The Young's modulus and mean nearest-neighbour distance of crystals that contain cadmium

The table below lists the calculated Young's modulus and mean nearest-neighbour distance of 10 crystals that contain cadmium. All values were obtained with PET-OMat-S in UPET.

\begin{tabular}{lrr}
\hline
crystal & Young's modulus (GPa) & mean nearest-neighbour distance (Å) \\
\hline
Ga2CdS4 (spinel) & 68.8 & 2.5011 \\
Zn2CdHgS4 (P-42m) & 63.8 & 2.4266 \\
ZnCdSe2 (Pmc2\_1) & 51.8 & 2.5377 \\
ZnCd2SeS2 (P3m1) & 52.6 & 2.5142 \\
MgZn3Cd2O6 (Cm) & 88.9 & 2.0340 \\
ZnCd9Hg2S12 (Cm) & 48.4 & 2.5266 \\
CdNi4Ge (P-6m2) & 73.1 & 2.4356 \\
V2Cd2O7 (C2/m) & 67.0 & 1.8368 \\
Mg3Zn2Cd3Se8 (Pm) & 47.7 & 2.5587 \\
Cd7Ag (Fm-3m) & 8.4 & 3.1354 \\
\hline
\end{tabular}

The spread in Young's modulus is bounded by Cd7Ag, at 8.4 GPa, and MgZn3Cd2O6, at 88.9 GPa. As a rule, though not without exceptions, the mean nearest-neighbour distance falls as the Young's modulus rises. The trend fails for Ga2CdS4 against Zn2CdHgS4: Ga2CdS4 leads in Young's modulus (68.8 GPa against 63.8 GPa), but its mean nearest-neighbour distance is larger (2.5011 Å against 2.4266 Å).